Each row of the table is one of 13 films that contain indium, with its ionisation energy, minimum direct gap and electron affinity as obtained from PBE calculations in CP2K. Before these calculations, the structures had been relaxed with a different method, PBEsol.

| crystal | crystal structure | film | ionisation energy (eV) | minimum direct gap (eV) | electron affinity (eV) |
|---|---|---|---|---|---|
| AlGaIn2N4(11-20) | R3m | 6.7 Å | 5.346 | 0.97 | 4.4 |
| Al2GaInP4(11-20) | R3m | 3.9 Å | 5.985 | 2.20 | 3.9 |
| In3AsP2(11-20) | P3m1 | 4.2 Å | 5.370 | 1.81 | 3.6 |
| In3As2N(100) | Imm2 | 8.1 Å | 5.029 | 0.82 | 4.2 |
| Ga2In3Sb5(100) | C2 | 10.1 Å | 4.820 | 0.81 | 4.0 |
| Al4InAs3P2(11-20) | R3m | 6.0 Å | 5.438 | 0.37 | 5.1 |
| Al2In3P5(100) | I-4m2 | 6.1 Å | 5.273 | 0.75 | 4.9 |
| In2SbP(11-20) | P3m1 | 8.7 Å | 4.930 | 1.10 | 3.8 |
| InBAsN(11-20) | R3m | 6.9 Å | 4.653 | 0.43 | 4.3 |
| Ga2InAs2P(100) | I-4m2 | 4.0 Å | 5.005 | 1.18 | 3.8 |
| InTe(101) | I4/mcm | 8.1 Å | 4.196 | 0.56 | 4.0 |
| In5P3N2(100) | Imm2 | 5.8 Å | 5.013 | 0.88 | 4.4 |
| In3SbP2(100) | I-4m2 | 4.3 Å | 4.772 | 1.07 | 3.7 |

As a general tendency, the minimum direct gap and the electron affinity move in opposite directions: crystals whose minimum direct gap is larger usually have a smaller electron affinity. One exception is AlGaIn2N4(11-20) compared with InTe(101): its minimum direct gap is larger, 0.97 eV against 0.56 eV, but its electron affinity of 4.4 eV is larger than the 4.0 eV of InTe(101). Al2GaInP4(11-20) and In3SbP2(100) also depart from the tendency: the minimum direct gap is larger for Al2GaInP4(11-20) (2.20 eV) than for In3SbP2(100) (1.07 eV), whereas the electron affinity is larger for Al2GaInP4(11-20) (3.9 eV) than for In3SbP2(100) (3.7 eV).